Below we give the net spin moments per atom for 11 crystals that contain manganese, as calculated with revTPSS in VASP. A preceding relaxation with PBE provides the crystal structures used here. The mean atomic mass does not come from the calculations but follows directly from the formula.

| crystal | structure | net moment per atom (μB) | mean atomic mass (u) |
|---|---|---|---|
| Mn2CdO4 | Fddd | 0.000 | 40.90 |
| Mn2In8CuAu | P422 | 0.024 | 107.41 |
| Li2V3MnO8 | R3m | 0.571 | 24.97 |
| YMnSe3 | P6_3/mmc | 0.799 | 76.15 |
| MnHg5Te4Se2 | Cm | 0.415 | 143.85 |
| MnFe5Ge2Sn2 | Cm | 1.129 | 71.68 |
| Ti2NbMn3P6 | P-31m | 0.653 | 44.94 |
| MnSO4 | Cmcm | 0.833 | 25.17 |
| Mn3AsC | Pm-3m | 0.565 | 50.35 |
| Mn3Co3AsP2 | P-62m | 1.042 | 53.16 |
| YMnO3 | P6_3/mmc | 0.800 | 38.37 |

The net spin moment per atom ranges from 0.000 μB for Mn2CdO4 to 1.129 μB for MnFe5Ge2Sn2. The mean atomic mass and the net spin moment per atom show no clear relation in this table.